Calculated density, formation energy and volume per atom of crystals of space group P6_3/mmc

The table lists density, formation energy and volume per atom for 7 crystals of space group P6_3/mmc, calculated with PBEsol in Quantum ESPRESSO. Unlike the other columns, mean atomic mass is taken from the formula rather than calculated.

| crystal | mean atomic mass (u) | density (g/cm³) | formation energy (eV/atom) | volume per atom (Å³) |
|---|---|---|---|---|
| GeO2 | 34.88 | 2.780 | -1.511 | 20.83 |
| Ta2NbN3 | 82.80 | 12.965 | -1.190 | 10.61 |
| Zr2As2S | 72.87 | 5.659 | -0.882 | 21.38 |
| Nb2GaC | 66.89 | 7.852 | -0.618 | 14.15 |
| Sr2Ge | 82.62 | 4.428 | -0.496 | 30.98 |
| TiCo2 | 55.24 | 7.790 | -0.325 | 11.78 |
| LaAl3C3 | 36.56 | 4.564 | -0.166 | 13.30 |

The formation energy is highest for LaAl3C3, at -0.166 eV/atom, and lowest for GeO2, at -1.511 eV/atom. No clear link between mean atomic mass and formation energy appears here. For Ta2NbN3 and Sr2Ge, mean atomic mass is nearly equal (82.80 u against 82.62 u), while formation energy differs clearly (-1.190 eV/atom against -0.496 eV/atom).